# Table of mean nearest-neighbour distance and lattice parameter c for crystals of the NiAs type

The table below gives the mean nearest-neighbour distance and lattice parameter c of 10 crystals of the NiAs type, calculated with SCAN in GPAW. The mean atomic mass in the table is not a calculated result. It follows directly from the chemical formula.

```
crystal  mean atomic mass (u)  mean nearest-neighbour distance (Å)   c (Å)
PbTe                    167.4                                 3.26  7.8954
BaPt                    166.2                                 2.96  5.3633
PtBi                    202.0                                 2.79  5.4694
PdSb                    114.1                                 2.74  5.6331
AlAs                     51.0                                 2.62  5.8930
LiCl                     21.2                                 2.61  6.5201
SiGe                     50.4                                 2.61  5.7725
NiSe                     68.8                                 2.48  5.2057
BeSe                     44.0                                 2.46  5.5359
NbN                      53.5                                 2.23  5.8382
```

On the whole, mean atomic mass and mean nearest-neighbour distance move in the same direction here. Crystals with a higher mean atomic mass mostly show a larger mean nearest-neighbour distance. The tendency does not hold everywhere. Take NbN and LiCl: NbN has the higher mean atomic mass, 53.5 u against 21.2 u, but its mean nearest-neighbour distance of 2.23 Å is smaller than the 2.61 Å of LiCl. The mean nearest-neighbour distance runs from 2.23 Å for NbN up to 3.26 Å for PbTe.